The effective hole mass, minimum direct gap, density and formation energy of crystals of four elements

The table below lists the effective hole mass, minimum direct gap, density and formation energy of 8 crystals of four elements, all calculated with rev-vdW-DF2 in VASP 6.6.1.

```
crystal,structure,hole mass (mₑ),minimum direct gap (eV),density (g/cm³),formation energy (eV/atom)
AlSiPS,P3m1,0.5,2.0,2.31,-0.578
GeSnI2F2,R-3m,0.5,2.0,5.33,-1.273
GaB3P2N2,P-6m2,0.2,0.7,2.90,0.109
LiBiNF,P3m1,1.9,1.6,6.30,-1.081
W3MoSe3S5,Pm,0.8,1.3,7.60,-0.835
TiPbSeC,R3m,1.3,0.8,5.84,0.080
Al8Te2Se3S3,Cm,0.6,1.2,3.28,-0.710
AlGa2BN4,P-6m2,0.5,1.5,3.41,-0.198
```

Crystals whose formation energy is higher mostly turn out to have a smaller minimum direct gap. AlSiPS and W3MoSe3S5 are a case where the tendency fails, since AlSiPS has the higher formation energy (−0.578 eV/atom compared with −0.835 eV/atom) but a minimum direct gap that is larger (2.0 eV compared with 1.3 eV). The formation energy is highest for GaB3P2N2, at 0.109 eV/atom, and lowest for GeSnI2F2, at −1.273 eV/atom.